## A table of single layers and their mean nearest-neighbour distance and energy above the bulk

The table below lists the mean nearest-neighbour distance and energy above the bulk of 10 single layers. All values were calculated with PBE+D3(BJ) in GPAW.

```
crystal,mean nearest-neighbour distance (Å),energy above the bulk (J/m²)
Sn2TeSeS2,2.666,0.36
ZrPtTe2Se2,2.618,0.59
PtTe,2.600,1.04
Hf2Sn2Se3S5,2.583,0.36
TaBiSe2S2,2.552,0.42
VSnSe4,2.546,0.47
GeSnSe2S2,2.520,0.35
Mo2TeSeS2,2.479,0.63
As,2.474,0.63
LuVAs2Cl2,2.450,0.34
```

The energy above the bulk runs from 0.34 J/m² for LuVAs2Cl2 up to 1.04 J/m² for PtTe. In this table, the energy above the bulk and the mean nearest-neighbour distance are not related in any clear way. If you take only the 4 crystals that contain tellurium, their energy above the bulk averages 0.66 J/m², compared with 0.43 J/m² for the rest.